The table lists the change in volume per atom and distance to the site's neighbours of 8 point defects in crystals that contain selenium. We calculate all values with PET-OMat-S+D3(BJ) in UPET.

\begin{tabular}{lrrrr}
\hline
crystal & crystal structure & defect & change in volume (\%) & mean distance to neighbours (Å) \\
\hline
GaIn3Se4 & P3m1 & 8.33\% Si & -1.3 & 2.44 \\
SnSe2 & P6\_3mc & Nb-doped, −3\% biaxial strain in the (0001) plane, cell of 24 atoms & -0.7 & 2.61 \\
GaInTeSe & R3m & Sb-doped, cell of 28 atoms & -0.5 & 2.63 \\
Zn4Cd4Te7Se & Pm & 25\% Al & 1.8 & 2.68 \\
GaInSeS & P-6m2 & Hg-doped, cell of 32 atoms & -0.5 & 2.69 \\
Mo2TeSe2S & P3m1 & Sb-doped, +1.5\% biaxial strain in the (0001) plane, cell of 24 atoms & 0.0 & 2.77 \\
WMoTe2Se2 & P3m1 & Bi-doped, cell of 24 atoms & 0.2 & 2.86 \\
SrMgSe2 & R-3m & 7.14\% Br, −1.5\% biaxial strain in the (0001) plane & 0.4 & 3.04 \\
\hline
\end{tabular}

The distance to the site's neighbours ranges from 2.44 Å for GaIn3Se4 with 8.33% Si up to 3.04 Å for SrMgSe2 with 7.14% Br. As a rule, the table shows a larger change in volume per atom for crystals whose distance to the site's neighbours is larger. The trend breaks for Sb-doped Mo2TeSe2S and Zn4Cd4Te7Se with 25% Al. Although the distance to the site's neighbours of Sb-doped Mo2TeSe2S is larger (2.77 Å, compared with 2.68 Å for Zn4Cd4Te7Se with 25% Al), the change in volume per atom of Sb-doped Mo2TeSe2S is smaller (0.0 %, compared with 1.8 %). With a distance to the site's neighbours of 2.68 Å for Zn4Cd4Te7Se with 25% Al and 2.69 Å for Hg-doped GaInSeS, the two crystals are almost equal in this respect, yet the change in volume per atom is 1.8 % for Zn4Cd4Te7Se with 25% Al and -0.5 % for Hg-doped GaInSeS.